Below are the formation energy and Poisson's ratio of 6 crystals that contain tellurium. All values were calculated with MACE-MPA-0, using MACE.

| crystal | formation energy (eV/atom) | Poisson's ratio |
|---|---|---|
| NaSbTeSe (R3m) | -0.56 | 0.29 |
| Cd3Te2S (I-4m2) | -0.52 | 0.35 |
| Mg6Te5Se (P31m) | -0.96 | 0.34 |
| NaMn2InTe4 (I-42m) | -0.39 | 0.38 |
| Zn5BeTeS5 (P3m1) | -0.75 | 0.30 |
| Ge3SnTeSe3 (P4/mmm) | -0.19 | 0.28 |

Highest value of formation energy: Ge3SnTeSe3, -0.19 eV/atom. Lowest value: Mg6Te5Se, -0.96 eV/atom. The formation energy does not follow the Poisson's ratio in any evident way in this table. Whether every crystal listed here can be made is not determined by these calculations, and some are known only as calculated structures.